Calculated ionisation energy and band gap (method LDA, code CP2K 2026.2) are tabulated for 17 films with (11-20) faces that contain carbon. Structure relaxation was done separately, with PBEsol, before these calculations.

| crystal | crystal structure | film | ionisation energy (eV) | band gap (eV) |
|---|---|---|---|---|
| VGaC2(11-20) | P6_3mc | 4.9 Å | 4.72 | 0.284 |
| SiPbC2(11-20) | P3m1 | 6.8 Å | 5.11 | 0.236 |
| GeSn3C2(11-20) | P3m1 | 3.7 Å | 4.94 | 0.563 |
| Al4C3(11-20) | R-3m | 5.0 Å | 4.74 | 0.206 |
| Si2Ge5C(11-20) | P3m1 | 3.8 Å | 5.00 | 0.617 |
| VTl2CS(11-20) | P-6m2 | 3.5 Å | 3.86 | 0.215 |
| SiGe6C(11-20) | P3m1 | 3.8 Å | 4.62 | 0.471 |
| In2CS(11-20) | R3m | 5.7 Å | 4.96 | 0.357 |
| Si5Ge4C(11-20) | R3m | 3.8 Å | 5.12 | 0.604 |
| SnC(11-20) | P3m1 | 3.5 Å | 4.40 | 0.247 |
| SiGe2C(11-20) | P3m1 | 3.5 Å | 4.84 | 0.403 |
| Si2GeC(11-20) | P3m1 | 3.4 Å | 4.98 | 0.604 |
| Si7C(11-20) | R3m | 3.7 Å | 5.28 | 0.679 |
| Al2CS(11-20) | R3m | 6.9 Å | 4.89 | 1.043 |
| Ca2Y2As2C(11-20) | P-6m2 | 4.2 Å | 3.18 | 0.163 |
| Si3GeSnC3(11-20) | R3m | 6.7 Å | 4.66 | 0.205 |
| Si4GeC(11-20) | P3m1 | 3.6 Å | 5.05 | 0.579 |

Si7C(11-20) marks the upper end of the ionisation energy range with 5.28 eV, and Ca2Y2As2C(11-20) the lower end with 3.18 eV. Where the ionisation energy is higher, the band gap is usually larger too.

Compare SiPbC2(11-20) and Al2CS(11-20): ionisation energy 5.11 eV and 4.89 eV, band gap 0.236 eV and 1.043 eV. Despite the higher ionisation energy, SiPbC2(11-20) has the smaller band gap. Al4C3(11-20) and SiGe6C(11-20) also depart from the trend. The ionisation energy of Al4C3(11-20) is higher, 4.74 eV compared with 4.62 eV, but its band gap of 0.206 eV is smaller than the 0.471 eV of SiGe6C(11-20). SiGe2C(11-20) and Al2CS(11-20) have nearly the same ionisation energy (4.84 eV and 4.89 eV) but clearly different band gaps (0.403 eV and 1.043 eV).